### Volume per atom and Young's modulus across a set of crystals of three elements

For 11 crystals of three elements, the volume per atom and Young's modulus were calculated with SevenNet-l3i5 using SevenNet, and the results are collected in the following table. The mean atomic mass given in the table is not a calculated result but follows directly from the chemical formula.

| crystal | structure | mean atomic mass (u) | volume per atom (Å³) | Young's modulus (GPa) |
|---|---|---|---|---|
| La4BiSb | Cmcm | 147.73 | 33.8 | 41.3 |
| BaCa2As2 | Cmc2_1 | 73.47 | 31.7 | 44.5 |
| ZnCuTe2 | Pmc2_1 | 96.03 | 27.4 | 24.3 |
| Si3Ge3Sn2 | Cm | 67.45 | 25.0 | 71.7 |
| PbSb2O6 | R3 | 60.75 | 15.2 | 45.8 |
| V12AlSn3 | Fm-3 | 62.15 | 15.0 | 102.1 |
| Si3GeC2 | Cm | 30.15 | 13.6 | 139.2 |
| HfSnO4 | P-42_1m | 60.20 | 12.7 | 227.1 |
| HfTi2N3 | P2_1/m | 52.71 | 10.3 | 337.6 |
| MgGeO3 | Pnma | 28.99 | 9.6 | 266.7 |
| FeCoB2 | I-4m2 | 34.10 | 8.0 | 241.9 |

Sorting the crystals by Young's modulus reveals a general tendency for the volume per atom to be smaller where the Young's modulus is higher. Comparing HfTi2N3 with FeCoB2 shows a departure from the tendency: HfTi2N3 has the higher Young's modulus (337.6 GPa versus 241.9 GPa) but the larger volume per atom (10.3 Å³ versus 8.0 Å³). Of the crystals listed, HfTi2N3 has the highest Young's modulus (337.6 GPa), while the lowest Young's modulus belongs to ZnCuTe2 (24.3 GPa).